Calculated density, bulk modulus, volume per atom and Fermi velocity of crystals of the Cu3Au type

Each row gives the calculated density, bulk modulus, volume per atom and Fermi velocity of one of 7 crystals of the Cu3Au type (AM05, SIESTA 5.4.2).

<table>
<tr><th>crystal</th><th>density (g/cm³)</th><th>bulk modulus (GPa)</th><th>volume per atom (Å³)</th><th>mean Fermi velocity (×10⁵ m/s)</th></tr>
<tr><td>InAg3</td><td>10.044</td><td>96.3</td><td>18.1</td><td>12.266</td></tr>
<tr><td>Ag3Au</td><td>12.754</td><td>121.3</td><td>16.9</td><td>11.102</td></tr>
<tr><td>Ag3Pt</td><td>13.281</td><td>139.9</td><td>16.2</td><td>8.442</td></tr>
<tr><td>Fe3Au</td><td>11.854</td><td>185.5</td><td>12.8</td><td>3.554</td></tr>
<tr><td>Co3Au</td><td>12.884</td><td>199.4</td><td>12.0</td><td>3.255</td></tr>
<tr><td>Ni3Au</td><td>12.925</td><td>206.1</td><td>12.0</td><td>2.126</td></tr>
<tr><td>AuPt3</td><td>20.987</td><td>248.7</td><td>15.5</td><td>4.138</td></tr>
</table>

Crystals with a higher Fermi velocity mostly have a larger volume per atom as well. The 3 crystals that contain silver have a mean volume per atom of 17.1 Å³, the others one of 13.1 Å³.